# Crystals that contain gallium: bulk modulus and estimated Vickers hardness

For 12 crystals that contain gallium, the table gives bulk modulus and estimated Vickers hardness. The values come from PBEsol+D3(BJ) calculations run in SIESTA 5.4.2.

| crystal | bulk modulus (GPa) | estimated Vickers hardness (GPa) |
|---|---|---|
| GaN (wurtzite) | 184 | 15 |
| AlGaPN (R3m) | 115 | 9 |
| Ga3AsPN (Imm2) | 97 | 8 |
| GaP (wurtzite) | 86 | 8 |
| Ga2AsP (P-4m2) | 78 | 7 |
| Ga2AsP (P3m1) | 79 | 7 |
| Ga3As2P (P3m1) | 77 | 7 |
| GaAs (Pa-3) | 74 | 7 |
| GaAs (wurtzite) | 71 | 6 |
| GaInAsP (Pmm2) | 72 | 6 |
| GaIn3P4 (P-43m) | 74 | 5 |
| GaSb (zinc blende) | 56 | 5 |

On the whole, bulk modulus follows estimated Vickers hardness: where the estimated Vickers hardness is higher, the bulk modulus tends to be higher. GaAs (wurtzite) and GaIn3P4 go against this: GaAs (wurtzite) has the higher estimated Vickers hardness of the two (6 GPa against 5 GPa), yet its bulk modulus is lower, 71 GPa against 74 GPa. GaN and GaSb mark the two ends of the range in bulk modulus, with 184 GPa and 56 GPa.